**Calculated values of volume per atom and band gap for crystals of space group R3m that contain selenium**

Calculations with LDA in SIESTA supply the volume per atom and band gap of 11 crystals of space group R3m that contain selenium, and the table collects the results.

| crystal | volume per atom (Å³) | band gap (eV) |
|---|---|---|
| AlGaTeSe2 | 22.925 | 0.000 |
| Ga2Ge3Se6 | 21.656 | 0.000 |
| HgCdSe2 | 27.908 | 0.000 |
| HgSnTeSe | 26.107 | 0.000 |
| GeSnBi2Se5 | 26.905 | 0.000 |
| Pb4Te2SeS | 29.696 | 0.431 |
| CdSnSe2 | 31.766 | 0.556 |
| Sc2SeC | 20.084 | 0.647 |
| Mg4CdSe2S3 | 24.052 | 2.234 |
| Mg8Se5S3 | 24.542 | 2.657 |
| Mg2SeS | 24.115 | 2.667 |

Comparing the band gap with the volume per atom across the table, we find no consistent pattern connecting them. The volume per atom ranges from 20.084 Å³ for Sc2SeC up to 31.766 Å³ for CdSnSe2, so these two crystals mark the smallest and the largest volume per atom in the table.